This section records the Poisson's ratio and minimum optical phonon frequency calculated for 12 crystals of space group P-6m2. All values came from PBEsol calculations carried out in the unnamed plane-wave code.

```
crystal	Poisson's ratio	min. optical phonon at Γ (cm⁻¹)
AlGaIn2Se6	0.3607	-119.57
Ca3SiTe	0.3100	43.07
SrCdGe	0.2443	47.87
NbAlWC	0.2384	67.38
HfNb5N6	0.2443	78.58
Zr2Mo3N5	0.2745	85.54
TaNb4C2N3	0.2490	86.99
HfNbV2N4	0.2551	92.17
InNi6Sn	0.3290	95.97
TaMo3N4	0.2340	126.91
TiCo6Mo	0.2767	149.18
Nb2MoCN2	0.2491	162.80
```

Knowing the Poisson's ratio of a crystal in this table gave little indication of its minimum optical phonon frequency.

Imaginary phonon frequencies were written as negative values in the table. A structure with one or more of them was taken as not stable in this form.